For 8 films that contain selenium, the band gap and surface energy were calculated with PBE in VASP 6.6.1 and collected in the table below.

| crystal | crystal structure | film | band gap (eV) | surface energy (J/m²) |
|---|---|---|---|---|
| Hg5Te2Se2S(11-20) | R3m | 4.5 Å | 1.2 | 0.06 |
| Cs2Se3(100) | Cmc2_1 | 16.2 Å | 0.9 | 0.15 |
| CdSe(001) | rock salt | 11.5 Å | 0.0 | 0.20 |
| Cd2SeS(11-20) | P3m1 | 4.3 Å | 2.2 | 0.22 |
| Sc2Se3(010) | Pnma | 3.8 Å | 2.1 | 0.22 |
| Zn2SeS(11-20) | P3m1 | 9.9 Å | 2.1 | 0.28 |
| GaSe(11-20) | NiAs type | 5.7 Å | 0.0 | 0.35 |
| SnPbSe2(11-20) | R-3m | 6.5 Å | 0.0 | 0.46 |

The surface energy was highest for SnPbSe2(11-20) and lowest for Hg5Te2Se2S(11-20), with values of 0.46 J/m² and 0.06 J/m². Across these crystals, the surface energy and the band gap varied without any clear relation to each other.